Calculated transverse speed of sound, shear modulus and band gap of crystals that contain gallium

The table below lists the transverse speed of sound, shear modulus and band gap of 10 crystals that contain gallium, calculated with PBE in the unnamed code. From the formula alone follows the mean atomic mass, so this column is not a calculated result.

```
crystal        structure  mean atomic mass (u)  transverse speed of sound (km/s)  shear modulus (GPa)  band gap (eV)
Ga2SbAs           Pmc2_1                  84.0                               2.5                32.47           0.00
Ga3In2As5             C2                  81.3                               2.5                32.63           0.00
Ga3As2P             P3m1                  65.0                               3.0                44.14           0.52
AlGa2As3           I-4m2                  65.2                               3.0                40.48           0.64
Sc8Al2GaInN12        P-1                  31.9                               5.1               126.32           0.81
CaAlGa3O7             P1                  32.4                               3.1                38.18           2.84
Ca2Al7GaO14           P1                  23.4                               3.8                43.91           3.77
Be2Al3GaO8            Pm                  21.2                               4.4                61.49           3.77
ScGaSi2O7             C2                  25.7                               4.2                68.67           4.03
LaSc2GaO6             R3                  39.5                               3.5                63.80           4.30
```

Crystals with a higher transverse speed of sound mostly have a lower mean atomic mass. For Sc8Al2GaInN12 and Ca2Al7GaO14, the tendency is reversed. Although Sc8Al2GaInN12 has the higher transverse speed of sound (5.1 km/s against 3.8 km/s), its mean atomic mass of 31.9 u is higher than that of Ca2Al7GaO14, 23.4 u.